What follows is a table of 17 crystals that contain iron. The formation energy, maximum atomic spin moment, density of states near the Fermi level and degree of spin polarisation near the Fermi level in it were calculated at the PBEsol level with VASP 6.6.1.

| crystal | formation energy (eV/atom) | max. spin moment of an atom (μB) | DOS within 0.2 eV of the Fermi level (states/eV per atom) | degree of spin polarisation (%) |
|---|---|---|---|---|
| FeCo (P3m1) | 0.0805 | 2.2 | 1.386 | 3.7 |
| FeCoNi2 (F-43m) | 0.0465 | 2.6 | 1.102 | 66.7 |
| Fe5Co3NiPt (Amm2) | -0.0114 | 2.6 | 1.046 | 36.1 |
| MnFe2Co (Immm) | 0.0532 | 2.1 | 0.999 | 27.6 |
| MnFeCo3Pd3 (R-3m) | 0.0622 | 3.3 | 0.996 | 51.4 |
| FePd3 (C2/m) | -0.0455 | 3.1 | 0.941 | 59.7 |
| TiGa5Fe2 (I4/mmm) | -0.2743 | 1.6 | 0.891 | 59.9 |
| La2VFeS6 (Fm-3m) | -1.2569 | 2.0 | 0.886 | 16.8 |
| FeNi2Si (Heusler) | -0.3352 | 2.6 | 0.848 | 47.7 |
| MnFeNi5Pt (Pmm2) | -0.1289 | 3.3 | 0.800 | 24.0 |
| Ga2Fe3Mo3 (R-3m) | -0.0163 | 2.0 | 0.730 | 19.7 |
| MnFe3CoPd3 (P-4m2) | 0.0269 | 3.6 | 0.710 | 52.8 |
| Fe3Sn2 (R-3m) | -0.0509 | 2.1 | 0.559 | 9.6 |
| ScFeO3 (R3m) | -2.1039 | 2.3 | 0.530 | 64.5 |
| LaScFe2O6 (R32) | -2.3848 | 2.5 | 0.501 | 71.2 |
| Fe2NiPdB4 (Pm) | -0.2851 | 0.5 | 0.343 | 22.6 |
| TiFePb2O6 (P4/mmm) | -1.8031 | 2.7 | 0.181 | 52.8 |

In this set, FeCo has the highest formation energy, 0.0805 eV/atom, and LaScFe2O6 the lowest, -2.3848 eV/atom. Looking down the columns, crystals with a higher density of states near the Fermi level usually also show a higher formation energy. For TiGa5Fe2 and MnFe3CoPd3, the density of states near the Fermi level is 0.891 states/eV per atom and 0.710 states/eV per atom, and the formation energy is -0.2743 eV/atom and 0.0269 eV/atom. Here the crystal with the higher density of states near the Fermi level has the lower formation energy, against the tendency. We see the same kind of exception with La2VFeS6 and Fe3Sn2. Although the density of states near the Fermi level of La2VFeS6 is higher (0.886 states/eV per atom against 0.559 states/eV per atom), its formation energy is lower: -1.2569 eV/atom for La2VFeS6 versus -0.0509 eV/atom for Fe3Sn2. Among the 3 crystals that contain oxygen, the mean formation energy is -2.0973 eV/atom. The remaining crystals give -0.1525 eV/atom.